## Crystals of space group Pm-3m and their net spin moment per atom and mean nearest-neighbour distance

For this table we took 7 crystals of space group Pm-3m and ran PBEsol calculations in Quantum ESPRESSO 7.5 to get their net spin moment per atom and mean nearest-neighbour distance.

| crystal | net moment per atom (μB) | mean nearest-neighbour distance (Å) |
|---|---|---|
| Fe8Co3Ni | 2.267 | 2.3317 |
| Fe15Co | 2.226 | 2.4210 |
| AlFe3Ge | 1.168 | 2.3133 |
| Mn3CuN | 1.058 | 2.0152 |
| VCo3N | 0.910 | 2.0029 |
| Mn3AlN | 0.568 | 2.0153 |
| Li3VTe4 | 0.523 | 2.9467 |

The mean nearest-neighbour distances and net spin moments per atom in the table did not line up in any clear way.